The minimum optical phonon frequency, shear modulus and volume per atom of crystals of space group Cm

The table lists the minimum optical phonon frequency, shear modulus and volume per atom of 7 crystals of space group Cm, all calculated with SevenNet-0 in SevenNet 0.13.0.

\begin{tabular}{lrrr}
\hline
crystal & min. optical phonon at Γ (cm⁻¹) & shear modulus (GPa) & volume per atom (Å³) \\
\hline
AlGa5As6 & 58.3 & 27.53 & 23.739 \\
MnFe2CoB2 & 130.9 & 90.89 & 8.888 \\
Hf2Ti3TaN6 & 73.4 & 101.66 & 10.566 \\
Ge11Sn & 40.7 & 9.97 & 24.801 \\
TaNb5C3N3 & 28.5 & 112.97 & 11.213 \\
AlIn3Sb2P2 & 33.1 & 16.37 & 29.509 \\
W2MoSi3Ge3 & 68.0 & 53.78 & 14.545 \\
\hline
\end{tabular}

The shear modulus and the volume per atom tend to move in opposite directions: a higher shear modulus usually comes with a smaller volume per atom. Compare TaNb5C3N3 with MnFe2CoB2: a higher shear modulus for TaNb5C3N3 (112.97 GPa against 90.89 GPa) comes with a larger volume per atom (11.213 Å³ against 8.888 Å³). The largest volume per atom belongs to AlIn3Sb2P2 (29.509 Å³), the smallest volume per atom to MnFe2CoB2 (8.888 Å³).